A table of maximum atomic spin moment and gap between filled and empty levels for lithium interstitials

Here we collect the maximum atomic spin moment and gap between filled and empty levels of 6 lithium interstitials. Every value was calculated with r2SCAN, using VASP. Before these calculations, all structures were relaxed with PBEsol.

| crystal | crystal structure | defect | max. spin moment of an atom (μB) | gap between filled and empty levels (eV) |
|---|---|---|---|---|
| Al3BN4 | P-42m | Li interstitial, +2.4% biaxial strain in the (001) plane, cell of 33 atoms | 0.18 | 0.657 |
| C | C2/m | Li interstitial, cell of 33 atoms | 0.26 | 0.567 |
| LiO | P6_3/mmc | Li interstitial, cell of 33 atoms | 0.41 | 1.735 |
| ZrHfTiGeO8 | I-4 | Li interstitial, cell of 25 atoms | 0.43 | 0.000 |
| HfTi2VO8 | P2/m | Li interstitial, cell of 25 atoms | 1.44 | 0.161 |
| NaFeO2 | P4_12_12 | Li interstitial, cell of 33 atoms | 3.82 | 0.000 |

Of all the crystals in the table, the Li interstitial in NaFeO2 has the largest maximum atomic spin moment at 3.82 μB, while the Li interstitial in Al3BN4 has the smallest maximum atomic spin moment at 0.18 μB. A larger gap between filled and empty levels mostly goes with a smaller maximum atomic spin moment in this table, although the trend is not strict. The Li interstitial in LiO goes against this: its gap between filled and empty levels is larger than that of the Li interstitial in Al3BN4 (1.735 eV against 0.657 eV), yet its maximum atomic spin moment is larger (0.41 μB against 0.18 μB).